Calculated band gap and density for crystals that contain phosphorus

This table holds the calculated band gap and density of 10 crystals that contain phosphorus. The calculations were done in VASP at the PBE level.

| crystal | structure | band gap (eV) | density (g/cm³) |
|---|---|---|---|
| Al4As3P | P3m1 | 1.638 | 3.30 |
| Cs4Sb3P3 | Cm | 0.509 | 3.59 |
| B4SbAsP2 | R3m | 0.357 | 4.51 |
| Al2BiP | R3m | 0.000 | 4.62 |
| BaCu2PBr | I4mm | 0.169 | 5.02 |
| CdHgPCl | P3m1 | 0.000 | 5.32 |
| Ga6PN5 | P31m | 1.173 | 5.51 |
| In2SbP3 | P-6m2 | 0.000 | 5.58 |
| LuNi2P2C | I4/mmm | 0.000 | 7.64 |
| Sr2Pd4BiAs2P | P4mm | 0.000 | 7.69 |

Compare Ga6PN5 and In2SbP3: with a density of 5.51 g/cm³ and 5.58 g/cm³, they are very close, yet the band gap is 1.173 eV for one and 0.000 eV for the other. Crystals with a higher density mostly have a smaller band gap. This does not hold for Ga6PN5 and Al2BiP. The density of Ga6PN5 is higher (5.51 g/cm³ against 4.62 g/cm³), but its band gap of 1.173 eV is larger than the 0.000 eV of Al2BiP.